# Results for crystals that contain gold: elastic constant C44, elastic constant C11, density and Young's modulus

For 9 crystals that contain gold I calculated the elastic constant C44, elastic constant C11, density and Young's modulus with PET-OMAD-S, using UPET 0.3.1, and the following table sets out the results.

```
crystal             C44 (GPa)  C11 (GPa)  density (g/cm³)  Young's modulus (GPa)
AuIrMo6 (Pm-3)           67.4        461           13.087                  250.0
ScAuO2 (R-3m)            14.4        205            8.401                  106.2
ZrInAu2 (Heusler)        52.3        139           13.165                   70.4
AuSn (NiAs type)         26.4        111           11.654                   70.1
GaAuPdSb (P3m1)          33.3        123           10.545                   65.6
Ti3Au (Cu3Au type)       34.6        143            8.725                   59.7
NbAu3Se4 (P-43m)         14.7         69            7.557                   46.5
InAu (NiAs type)         30.7         88           11.784                   45.4
RbAuTe (P6_3/mmc)        10.8         84            6.872                   40.5
```

Where the Young's modulus is higher, the elastic constant C11 is mostly higher as well. Not every pair fits. For AuSn and Ti3Au the Young's modulus is 70.1 GPa and 59.7 GPa, the elastic constant C11 111 GPa and 143 GPa, so AuSn has the lower elastic constant C11 in spite of its higher Young's modulus. The Young's modulus ranges from 40.5 GPa for RbAuTe up to 250.0 GPa for AuIrMo6.